## Distance to the site's neighbours, maximum gap near the Fermi level and substitution energy of barium-doped crystals that contain oxygen from calculation

We calculated the distance to the site's neighbours, maximum gap near the Fermi level and substitution energy of 7 barium-doped crystals that contain oxygen with PBEsol in the unnamed code, and the table collects the results.

```
crystal,crystal structure,defect,mean distance to neighbours (Å),max. gap near the Fermi level (eV),substitution energy (eV)
KNbO3,Amm2,"Ba-doped, cell of 30 atoms",2.81,1.70,-2.4
LaTaO4,Cmc2_1,"Ba-doped, cell of 24 atoms",2.77,3.23,3.8
La2O3,Ia-3,"Ba-doped, cell of 40 atoms",2.63,3.45,4.2
K2NbSbO6,Pmm2,"Ba-doped, cell of 40 atoms",2.81,0.38,-2.9
SrMoO4,I4_1/a,"Ba-doped, cell of 48 atoms",2.67,3.74,0.2
Y2O3,P-3m1,"Ba-doped, cell of 45 atoms",2.60,4.14,5.2
ZrO2,P4_2/nmc,"Ba-doped, cell of 48 atoms",2.55,3.73,6.3
```

The largest maximum gap near the Fermi level belongs to Ba-doped Y2O3, at 4.14 eV. The smallest belongs to Ba-doped K2NbSbO6, at 0.38 eV. The distance to the site's neighbours and the maximum gap near the Fermi level tend to move in opposite directions: a larger distance to the site's neighbours usually means a smaller maximum gap near the Fermi level. For Ba-doped SrMoO4 and Ba-doped La2O3, the distance to the site's neighbours is 2.67 Å and 2.63 Å, and the maximum gap near the Fermi level is 3.74 eV and 3.45 eV. Here the crystal with the larger distance to the site's neighbours has the larger maximum gap near the Fermi level, against the tendency.